**Computed mean nearest-neighbour distance and work function of selected films with (110) faces**

This table collects calculated mean nearest-neighbour distance and work function for 12 films with (110) faces. All values come from PBEsol calculations carried out in Quantum ESPRESSO.

```
crystal	crystal structure	film	mean nearest-neighbour distance (Å)	work function (eV)
ZrHfN2(110)	P4/mmm	4.5 Å	2.20	2.88
CrB(110)	I4_1/amd	4.1 Å	1.89	5.14
ZrHfC2(110)	P4/mmm	7.0 Å	2.26	3.89
HfTi2CN2(110)	I4/mmm	8.8 Å	2.07	3.09
Ti2AuPt(110)	P4/mmm	6.0 Å	2.69	4.30
FeCo(110)	–	8 Å, Co at the surface	2.38	5.01
MnFe2NiPt2(110)	P4/mmm	3.8 Å	2.46	4.97
V(110)	bcc	16.7 Å	2.51	4.86
PbS(110)	rock salt	10.4 Å	2.83	4.26
ZrTi2CN2(110)	I4mm	8.7 Å	2.06	2.93
AlNiCuAg(110)	P4mm	8.2 Å	2.46	4.60
LiPd(110)	CsCl type	4.2 Å	2.61	3.93
```

In this table the largest mean nearest-neighbour distance belongs to PbS(110) (2.83 Å) and the smallest to CrB(110) (1.89 Å). The work function and the mean nearest-neighbour distance show no clear relation in this table.